For 13 films that contain oxygen, the band gap and surface energy were calculated with r2SCAN using the unnamed code, and the results are collected in the table below.

```
crystal          crystal structure    film  band gap (eV)  surface energy (J/m²)
Sr2Ca2Bi2O(100)               Imm2  12.0 Å           0.00                    0.8
TiNbO4(100)                   Cmmm  16.6 Å           0.00                    0.9
LaTiO3(100)                   Pnma   5.6 Å           0.00                    1.2
CaVO3(100)                    Pnma   5.3 Å           0.00                    1.1
NbWO4(010)                    Cmmm  10.6 Å           0.00                    1.4
CoPdO2(10-10)                 R-3m   5.8 Å           0.00                    2.4
TiSiO4(100)                   Cmmm  12.6 Å           1.63                    0.8
AlInO3(10-10)             P6_3/mmc   8.5 Å           1.97                    1.1
Na2HfZnO4(010)                C2/m   7.8 Å           2.08                    1.7
SrCa4O5(010)                  C2/m   3.4 Å           2.69                    1.3
NbBiO4(110)                 Cmc2_1  11.3 Å           3.05                    0.5
NbAlO4(100)                   P2_1   4.9 Å           3.59                    1.1
ThGeO4(001)                 I4_1/a  11.5 Å           4.52                    1.1
```

At the top of the range for surface energy is CoPdO2(10-10), with 2.4 J/m². At the bottom is NbBiO4(110), with 0.5 J/m². The surface energy and the band gap do not appear to be related in any clear way for these crystals.